Calculated mean nearest-neighbour distance and formation energy of crystals that contain carbon

Listed below are 10 crystals that contain carbon, each with its mean nearest-neighbour distance and formation energy as calculated with PET-MAD-S 1.6 in UPET 0.3.1. As with any calculations of this type, they do not establish that all of these crystals can be made, and some exist only on paper.

| crystal | structure | mean nearest-neighbour distance (Å) | formation energy (eV/atom) |
|---|---|---|---|
| Si5C3 | P-43m | 1.985 | 0.1343 |
| TaWCN | Pmm2 | 2.192 | −0.5920 |
| ZrHf3NbC3N2 | Imm2 | 2.260 | −1.3960 |
| TaNbC2 | P2/m | 2.226 | −0.7217 |
| Si7Ge2Sn3C2 | Cm | 2.177 | 0.3309 |
| HfTaC2 | R-3m | 2.258 | −0.9528 |
| TaNb6C7 | R-3m | 2.243 | −0.6954 |
| Si4SnPbC4 | P3m1 | 2.002 | 0.2821 |
| Ta3NbC4 | R-3m | 2.229 | −0.7253 |
| Mo2C | Pbcn | 2.096 | −0.1553 |

Where the mean nearest-neighbour distance is larger, the formation energy is usually lower. Against this tendency, Si7Ge2Sn3C2 has a larger mean nearest-neighbour distance than Si5C3 (2.177 Å against 1.985 Å) but a higher formation energy (0.3309 eV/atom against 0.1343 eV/atom). Of the crystals listed, ZrHf3NbC3N2 has the largest mean nearest-neighbour distance, 2.260 Å, and Si5C3 the smallest, 1.985 Å.